# Crystals of space group Im-3m that contain germanium compared by lattice parameter a and shear modulus

Here we have 9 crystals of space group Im-3m that contain germanium, and for each one the lattice parameter a and shear modulus were calculated with PET-OMat-S, using UPET.

| crystal | a (Å) | shear modulus (GPa) |
|---|---|---|
| Zr4Ni7Ge6 | 7.937 | 61 |
| Ti4Ni7Ge6 | 7.715 | 58 |
| Al3Ni4Ge | 5.786 | 58 |
| Hf4Ni7Ge6 | 7.896 | 54 |
| Co4SiGe3 | 5.784 | 24 |
| Zr4Pt7Ge6 | 8.373 | 24 |
| Hf4Pt7Ge6 | 8.338 | 15 |
| InNi4Ge3 | 6.040 | 13 |
| GaNi4Ge3 | 5.903 | 12 |

Of all the crystals here, the shear modulus is highest for Zr4Ni7Ge6 (61 GPa) and lowest for GaNi4Ge3 (12 GPa). In this table the lattice parameter a and the shear modulus don't show any clear relation to each other. Of the crystals here, 6 contain nickel. Their mean shear modulus is 43 GPa, against 21 GPa for the others. For Al3Ni4Ge and Co4SiGe3 the lattice parameter a barely differs (5.786 Å, 5.784 Å), whereas the shear modulus clearly does (58 GPa, 24 GPa).